## Calculated surface energy, ionisation energy, minimum direct gap and electron affinity for films that contain bromine

The following table gives surface energy, ionisation energy, minimum direct gap and electron affinity for 14 films that contain bromine, as calculated by VASP at the PBEsol level.

```
crystal            crystal structure    film  surface energy (J/m²)  ionisation energy (eV)  minimum direct gap (eV)  electron affinity (eV)
CuBr(110)                zinc blende  15.8 Å                  −0.01                    5.11                    0.864                     4.2
AlAuAsBr(010)                     Cc  22.8 Å                   0.31                    5.20                    1.587                     3.6
Ag2IBr(11-20)                    R3m   8.9 Å                   0.07                    5.89                    1.702                     4.2
Cd3Br4F2(100)                 I4/mmm  15.8 Å                   0.11                    7.06                    1.766                     5.3
CsPbBr3(100)                  I4/mcm  16.2 Å                   0.13                    5.77                    2.086                     3.7
Tl3IBr2(11-20)                 P-6m2   6.8 Å                   0.15                    5.24                    2.152                     3.1
LiAg2BrCl2(11-20)               P3m1   7.7 Å                   0.12                    6.21                    2.213                     4.1
Mg3Br4F2(100)                 I4/mmm   7.7 Å                   0.12                    7.37                    3.912                     3.5
NaBr(110)                  rock salt   4.2 Å                   0.25                    6.20                    3.933                     2.3
CsKBr2(11-20)                  P-3m1   9.4 Å                   0.18                    5.76                    4.056                     1.7
Na4TlBrCl4(11-20)               R-3m   4.1 Å                   0.22                    6.32                    4.210                     2.1
CsSrBr3(100)                    Pnma   8.4 Å                   0.21                    6.55                    4.214                     2.3
CaBrCl(110)                     P2/m  14.2 Å                   0.29                    6.95                    4.526                     2.4
Na2BrCl(110)                  P4/mmm  11.5 Å                   0.14                    6.56                    4.592                     2.0
```

Crystals with a larger electron affinity tend to have a lower surface energy. The tendency does not hold for AlAuAsBr(010) compared with Na2BrCl(110). Although AlAuAsBr(010) has the larger electron affinity (3.6 eV, against 2.0 eV for Na2BrCl(110)), its surface energy of 0.31 J/m² is higher than the 0.14 J/m² of Na2BrCl(110). Surface energy ranges from −0.01 J/m² for CuBr(110) to 0.31 J/m² for AlAuAsBr(010).